### Crystals of space group R3: computed maximum zone-centre phonon frequency without LO shift and elastic constant C12

The table lists 14 crystals of space group R3. For each, it gives the maximum zone-centre phonon frequency without LO shift and elastic constant C12. The values were calculated with SevenNet-0 in SevenNet 0.13.0.

```
crystal      max. phonon at Γ, no LO shift (cm⁻¹)  C12 (GPa)
NaNbWO6                                    953.61       64.0
HfZn2GeO6                                  718.83      159.3
Cd2Ge2N3Cl3                                708.92       84.2
TiAl2BiO6                                  675.99      135.8
Cd2GeSnO6                                  595.85      130.5
In3AsO6                                    581.29      121.5
TiFe2BiO6                                  578.86      106.5
MgZn5O6                                    520.16      111.2
La2RuBiO6                                  470.07      125.8
Na2TaNbS6                                  459.20       39.2
Al6AsP5                                    392.95       67.3
Ga5InP6                                    337.62       54.1
Sc2GaInS6                                  317.61       65.3
Ir4Si3Ge                                   272.15      205.6
```

No clear pattern connected maximum zone-centre phonon frequency without LO shift with elastic constant C12 among these crystals.